For 14 point defects in crystals that contain molybdenum, the maximum shift of a host atom and outward shift of the neighbours given here were computed at the rev-vdW-DF2 level using VASP 6.6.1.

| crystal | crystal structure | defect | max. shift of a host atom (Å) | mean outward shift of neighbours (Å) |
|---|---|---|---|---|
| WMoTe2S2 | P3m1 | S vacancy (next to 3 Mo), cell of 23 atoms | 0.049 | -0.02 |
| WMo3Te3Se5 | P3m1 | Se-on-Te antisite (site 1 of 3), cell of 36 atoms | 0.052 | -0.05 |
| NbW2MoS8 | Pmm2 | S-on-W antisite (site 1 of 2), cell of 24 atoms | 0.072 | 0.05 |
| WMo3S8 | Pmm2 | Mo-on-S antisite (site 3 of 4), cell of 24 atoms | 0.082 | -0.07 |
| WMoTeS3 | P3m1 | Te vacancy, cell of 23 atoms | 0.091 | -0.07 |
| W3MoSe5S3 | P3m1 | Se vacancy (site 5 of 5), cell of 35 atoms | 0.096 | -0.09 |
| Mo4Se5S3 | P3m1 | S vacancy (site 3 of 3), cell of 35 atoms | 0.097 | 0.02 |
| W3MoTe4Se4 | P3m1 | W vacancy (next to 6 Se), cell of 35 atoms | 0.107 | 0.06 |
| WMoSe3S | P3m1 | Mo-on-Se antisite (site 3 of 6), cell of 36 atoms | 0.147 | -0.15 |
| WMoTeSe3 | P3m1 | W-on-Te antisite, cell of 24 atoms | 0.207 | -0.19 |
| Mo4TeSe4S3 | P3m1 | Se-on-Mo antisite (site 3 of 4), cell of 36 atoms | 0.217 | 0.15 |
| TaMoS4 | P-6m2 | Mo-on-S antisite (next to 3 Mo), cell of 24 atoms | 0.282 | -0.16 |
| TiMoTe2Se2 | P3m1 | Te-on-Ti antisite, cell of 24 atoms | 0.365 | 0.25 |
| WMoTe4 | Pmma | Te-on-Mo antisite, cell of 24 atoms | 0.483 | 0.32 |

Within this table, knowing the outward shift of the neighbours of a crystal gives little indication of its maximum shift of a host atom. For the 9 entries that contain sulfur, the maximum shift of a host atom averages 0.126 Å. The corresponding mean for the other entries is 0.243 Å. Among the crystals listed, the Te-on-Mo antisite in WMoTe4 has the largest maximum shift of a host atom, at 0.483 Å, while the S vacancy in WMoTe2S2 has the smallest, at 0.049 Å.